**Computed band gap and mean nearest-neighbour distance in crystals that contain cadmium**

I ran r2SCAN calculations in VASP for 8 crystals that contain cadmium. The table gives the resulting band gap and mean nearest-neighbour distance for each of them.

```
crystal	structure	band gap (eV)	mean nearest-neighbour distance (Å)
SmCd	CsCl type	0.000	3.359
Cd4Si3GeN8	P1	1.843	1.881
CaCdPb	P-62m	0.000	3.100
CdMoSiO6	P312	2.129	1.860
LiCdAgSiSe4	I-4	1.522	2.410
Zn4Cd3O7	Imm2	0.436	2.025
Cd5HgTe3Se3	Cm	0.311	2.705
CsCdCO3F	P-6m2	2.063	1.845
```

In most cases, the crystals whose band gap is larger are those whose mean nearest-neighbour distance is smaller. Compare CdMoSiO6 with CsCdCO3F: with band gap values of 2.129 eV and 2.063 eV, the band gap of CdMoSiO6 is larger. Its mean nearest-neighbour distance, however, is larger, at 1.860 Å against 1.845 Å. No crystal in the table has a mean nearest-neighbour distance above that of SmCd (3.359 Å) or below that of CsCdCO3F (1.845 Å).